## Effective electron mass and band gap: values for crystals that contain oxygen

The following entries cover 13 crystals that contain oxygen. Their effective electron mass and band gap are calculated values, obtained with PBEsol in Quantum ESPRESSO. The mean atomic mass is not a calculated result but follows directly from the formula.

```
crystal	structure	mean atomic mass (u)	electron mass (mₑ)	band gap (eV)
Ge3N2O3	Cmc2_1	36.74	0.21	1.383
SiGe2SnO8	P2/m	35.00	0.26	1.733
BaSrCd2As4O14	P1	44.25	0.37	2.577
Cs3AlO3	P2_1/c	67.67	0.41	2.563
CsPH2O4	P2_1/m	28.74	0.47	5.332
GaIn3Cu4O8	C2/m	49.77	0.49	0.415
YClO	P4/nmm	46.79	0.52	4.859
ScIn2Cu3O6	P-3m1	46.77	0.52	0.557
MgIr2O4	spinel	67.53	0.53	1.046
MgZnGeO3	P3m1	35.05	0.77	0.772
ZrW2O8	C2/m	53.35	0.82	3.060
ZrGeO4	Pc	37.98	0.95	3.567
ZrGeO3	Pnma	42.37	1.30	2.079
```

Sorting the crystals by band gap leaves the mean atomic mass without any clear pattern.